We calculate the net spin moment per atom and density of states near the Fermi level of 12 crystals of space group C2/m that contain nickel with PBEsol, using SIESTA, and collect the results in the table below.

```
crystal      net moment per atom (μB)  DOS within 0.2 eV of the Fermi level (states/eV per atom)
Co4Ni                             1.4                                                        1.1
Ni2Cu2Ru                          0.4                                                        1.1
Fe2CoNi3Pd2                       1.3                                                        0.7
Fe3Ni                             2.0                                                        1.1
NiPd                              0.5                                                        1.5
CoNi4                             0.8                                                        1.3
FeNi4                             1.0                                                        1.2
Ni4Pd                             0.6                                                        1.7
CoNi2                             1.0                                                        1.2
Fe2Ni3                            1.4                                                        0.9
Ni3Pd2                            0.5                                                        1.6
CoNi5                             0.8                                                        1.3
```

In general, a higher density of states near the Fermi level goes with a smaller net spin moment per atom in this table. CoNi4 does not fit this tendency: its density of states near the Fermi level is higher than that of Ni2Cu2Ru (1.3 states/eV per atom against 1.1 states/eV per atom), yet its net spin moment per atom is larger, 0.8 μB against 0.4 μB.